Change in volume per atom, substitution energy and distance to the site's neighbours of phosphorus-doped crystals that contain oxygen

The table below lists the change in volume per atom, substitution energy and distance to the site's neighbours of 9 phosphorus-doped crystals that contain oxygen, all calculated with SevenNet-l3i5 in SevenNet.

```
crystal     crystal structure                     defect  change in volume (%)  substitution energy (eV)  mean distance to neighbours (Å)
Ba3HfTi2O9               Cmm2  P-doped, cell of 30 atoms                   7.8                      6.73                            2.473
Mg5ZnO6                  C2/m  P-doped, cell of 24 atoms                   7.3                      6.11                            2.316
MgZnO2                   P3m1  P-doped, cell of 36 atoms                   3.2                      6.02                            2.321
ScZnGaO4                  R3m  P-doped, cell of 28 atoms                   3.9                      5.65                            2.423
Mg3Zn2O5                 R-3m  P-doped, cell of 40 atoms                   3.7                      5.53                            2.302
TiO2                   P3_121  P-doped, cell of 27 atoms                   0.4                      5.14                            2.364
Ge2N2O                 Cmc2_1  P-doped, cell of 30 atoms                   2.2                      4.05                            2.239
MgZn5O6                  P3m1  P-doped, cell of 36 atoms                   2.8                      3.97                            2.267
HgSb2O6                 P-31m  P-doped, cell of 27 atoms                  -4.4                     -1.16                            1.746
```

The changes in volume per atom and substitution energies broadly follow each other: where the change in volume per atom is larger, the substitution energy is mostly higher too. A case that does not fit is the comparison of P-doped MgZn5O6 (change in volume per atom 2.8 %, substitution energy 3.97 eV) with P-doped TiO2 (change in volume per atom 0.4 %, substitution energy 5.14 eV), where the larger change in volume per atom is accompanied by a lower substitution energy. The highest substitution energy in the table belongs to P-doped Ba3HfTi2O9 (6.73 eV), and the lowest to P-doped HgSb2O6 (-1.16 eV). Each defect is neutral, and its energy is stated for atoms exchanged with the pure elements.